Elastic constant C13, shear modulus and bulk modulus for a set of crystals of space group P3m1 that contain arsenic

For 8 crystals of space group P3m1 that contain arsenic we calculated the elastic constant C13, shear modulus and bulk modulus with PET-OMat-S+D3(BJ), running UPET, and the results are summarised below.

| crystal | C13 (GPa) | shear modulus (GPa) | bulk modulus (GPa) |
|---|---|---|---|
| Cd2AsI | 9.53 | 8.72 | 27.5 |
| CaMg2BiAs | 27.49 | 28.51 | 45.4 |
| Ga2AsP | 29.10 | 43.06 | 72.7 |
| Al2GaSb2As | 29.25 | 31.28 | 57.5 |
| In2AsP | 30.38 | 27.41 | 57.6 |
| Al2AsP | 38.92 | 42.16 | 79.9 |
| Al3As2P | 41.29 | 41.24 | 77.6 |
| Ga4B2Sb3As3 | 47.62 | 27.18 | 63.9 |

Crystals with a higher elastic constant C13 tend to have a higher bulk modulus as well. The tendency does not hold for In2AsP against Ga2AsP: the elastic constant C13 is higher for In2AsP (30.38 GPa against 29.10 GPa), whereas its bulk modulus is lower (57.6 GPa against 72.7 GPa). In Al2AsP 38.92 GPa, Ga2AsP 29.10 GPa, In2AsP 30.38 GPa, where one element moves down its group, the elastic constant C13 shows no steady trend. The highest elastic constant C13 belongs to Ga4B2Sb3As3 (47.62 GPa), the lowest elastic constant C13 to Cd2AsI (9.53 GPa).